Table: ionisation energy, band gap and electron affinity of films that contain selenium

Below are 15 films that contain selenium. For each one, the table gives ionisation energy, band gap and electron affinity. The values come from LDA calculations in GPAW. These calculations start from structures relaxed with r2SCAN.

\begin{tabular}{lrrrrr}
\hline
crystal & crystal structure & film & ionisation energy (eV) & band gap (eV) & electron affinity (eV) \\
\hline
Cs2SeBr6(111) & Fm-3m & 6.2 Å & 6.409 & 2.060 & 4.35 \\
Zn2TeSe(11-20) & P3m1 & 8.4 Å & 5.746 & 1.853 & 3.89 \\
BiSeI(010) & Pnma & 8.5 Å & 6.071 & 1.810 & 4.26 \\
ZnSe(110) & zinc blende & 8.0 Å & 5.907 & 1.758 & 4.15 \\
InCuSe2(110) & I-42d & 4.1 Å & 5.621 & 1.325 & 4.30 \\
ZnHgSeS(11-20) & R3m & 8.1 Å & 5.901 & 1.139 & 4.76 \\
Cd2HgTe2Se(11-20) & P3m1 & 6.8 Å & 5.459 & 1.031 & 4.43 \\
PbSe(001) & rock salt & 12.5 Å & 4.665 & 0.991 & 3.67 \\
SnSeS(110) & Imma & 5.3 Å & 5.594 & 0.791 & 4.80 \\
HfTiSe4(010) & P2\_1/m & 7.7 Å & 6.179 & 0.750 & 5.43 \\
KHgSe(001) & C2/m & 21.7 Å & 3.560 & 0.728 & 2.83 \\
GeSn2Te2Se(11-20) & P3m1 & 6.4 Å & 4.915 & 0.698 & 4.22 \\
Ag4TeSe(010) & Pc & 8.7 Å & 5.107 & 0.529 & 4.58 \\
HgSe(110) & zinc blende & 13.0 Å & 5.503 & 0.258 & 5.25 \\
Li2InSbSe4(100) & I-4m2 & 8.4 Å & 4.914 & 0.248 & 4.67 \\
\hline
\end{tabular}

The highest ionisation energy in the table belongs to Cs2SeBr6(111). The lowest belongs to KHgSe(001). Compare ionisation energy and band gap. In most cases, the crystal with the higher ionisation energy also has the larger band gap.

HfTiSe4(010) and InCuSe2(110) are one exception. The ionisation energy of HfTiSe4(010) is higher (6.179 eV against 5.621 eV). But its band gap is smaller (0.750 eV against 1.325 eV). Compare Cd2HgTe2Se(11-20) and HgSe(110). The ionisation energy is almost equal (5.459 eV, 5.503 eV). The band gap is not (1.031 eV, 0.258 eV).